# Elastic constant C13, elastic constant C33 and formation energy of crystals that contain zinc

The table below lists the elastic constant C13, elastic constant C33 and formation energy of 19 crystals that contain zinc, all calculated with PBEsol in VASP 6.6.1.

```
crystal,C13 (GPa),C33 (GPa),formation energy (eV/atom)
Mg5ZnS6 (P4/mmm),45.40,155,-1.328
Li2Zn (P6/mmm),9.03,104,-0.115
ZnSnN2 (R3m),76.35,242,0.021
ZnS (R3m),46.49,148,-0.814
ZnAlSbS (R3m),33.62,116,-0.387
ZnGeN2 (P3m1),82.07,339,-0.140
ZrZn2Ga (P4/mmm),70.15,189,-0.460
ZnCoTe2 (P-3m1),68.56,121,-0.083
SrZnO2 (R-3m),51.18,189,-2.048
Zn3BeSeS3 (R3m),47.09,157,-0.792
Zn2Hg2TeS3 (P3m1),42.26,112,-0.350
ZnCdNF (P3m1),53.12,109,-0.586
Mg2Zn3SeS4 (I-4m2),56.35,91,-0.996
Zn2GeO4 (I-42d),97.68,144,-1.621
ZnNi (P4/mmm),155.27,201,-0.273
MgZn2S3 (P-3m1),54.10,168,-0.848
MgZn8CdO10 (P3m1),104.86,210,-1.549
ZnCdO2 (P3m1),97.75,200,-1.207
HfZn2Ga (P4/mmm),74.78,195,-0.377
```

Looking down the elastic constant C33 column, the largest value belongs to ZnGeN2 (339 GPa) and the smallest to Mg2Zn3SeS4 (91 GPa). As a rule of thumb, the elastic constant C13 tends to be higher where the elastic constant C33 is higher. There are exceptions. Not every crystal fits, though. Mg5ZnS6 has a higher elastic constant C33 than Mg2Zn3SeS4 (155 GPa against 91 GPa), yet a lower elastic constant C13 (45.40 GPa against 56.35 GPa).